The table below lists the minimum optical phonon frequency, mean nearest-neighbour distance and maximum zone-centre phonon frequency without LO shift of 15 crystals with the half-Heusler structure, as calculated with PET-OMAD-S in UPET.

```
crystal  min. optical phonon at Γ (cm⁻¹)  mean nearest-neighbour distance (Å)  max. phonon at Γ, no LO shift (cm⁻¹)
LiAlGe                            288.61                                 2.58                                   332
LiGaGe                            212.68                                 2.57                                   312
TiNiSb                            210.06                                 2.54                                   232
TiPtGe                            198.89                                 2.56                                   245
LiInGe                            181.59                                 2.72                                   258
AlCuAg                            175.03                                 2.53                                   243
MgAgP                             167.58                                 2.62                                   221
ScAuGe                            162.97                                 2.68                                   230
MgZnSn                            156.55                                 2.75                                   195
LiTlGe                            146.48                                 2.78                                   227
MgAgSn                            138.30                                 2.79                                   196
InNiSb                            137.68                                 2.68                                   159
InAgAu                            106.74                                 2.76                                   135
CaAuBi                             93.56                                 2.96                                   182
GaCuC                              64.93                                 2.20                                   271
```

On the whole, a larger mean nearest-neighbour distance is accompanied by a lower maximum zone-centre phonon frequency without LO shift, though some exceptions occur. Exceptions do occur. For LiTlGe, a mean nearest-neighbour distance of 2.78 Å is found together with a maximum zone-centre phonon frequency without LO shift of 227 cm⁻¹, and for InNiSb, a mean nearest-neighbour distance of 2.68 Å together with a maximum zone-centre phonon frequency without LO shift of 159 cm⁻¹. Thus LiTlGe has the larger mean nearest-neighbour distance, but its maximum zone-centre phonon frequency without LO shift is higher. The same is observed for LiAlGe relative to AlCuAg: with 2.58 Å against 2.53 Å, the mean nearest-neighbour distance of LiAlGe is larger, and yet its maximum zone-centre phonon frequency without LO shift is higher, at 332 cm⁻¹ compared with 243 cm⁻¹. If one element is taken down its group as in LiAlGe 2.58 Å, LiGaGe 2.57 Å, LiInGe 2.72 Å, LiTlGe 2.78 Å, the mean nearest-neighbour distance is found to go up and down rather than in a single direction. The largest mean nearest-neighbour distance in the table is found for CaAuBi, at 2.96 Å, and the smallest mean nearest-neighbour distance for GaCuC, at 2.20 Å.